### Table of density of states near the Fermi level and volume per atom for crystals of space group R-3m

What follows is a table of density of states near the Fermi level and volume per atom for 7 crystals of space group R-3m, computed with PBEsol in VASP 6.6.1.

```
crystal,DOS within 0.2 eV of the Fermi level (states/eV per atom),volume per atom (Å³)
Hf2Ta3N5,0.40,10.791
Hf2Mo3C5,0.43,10.865
Ti3Nb2N5,0.39,9.786
Zr2Ti3N5,0.39,10.315
CePt,1.50,18.739
MnFeCo3Pt3,1.02,12.753
Ni3Sn2O2,0.43,14.215
```

On the whole, the density of states near the Fermi level goes up with the volume per atom: where the volume per atom is larger, the density of states near the Fermi level is mostly higher too. Compare Ni3Sn2O2 with MnFeCo3Pt3: the volume per atom is 14.215 Å³ for Ni3Sn2O2 and 12.753 Å³ for MnFeCo3Pt3, so Ni3Sn2O2 has the larger volume per atom. Even so, its density of states near the Fermi level of 0.43 states/eV per atom is lower than the 1.02 states/eV per atom of MnFeCo3Pt3. The volume per atom is largest for CePt (18.739 Å³) and smallest for Ti3Nb2N5 (9.786 Å³). Among the 3 crystals that contain nitrogen, the volume per atom averages 10.297 Å³, while the other crystals average 14.143 Å³.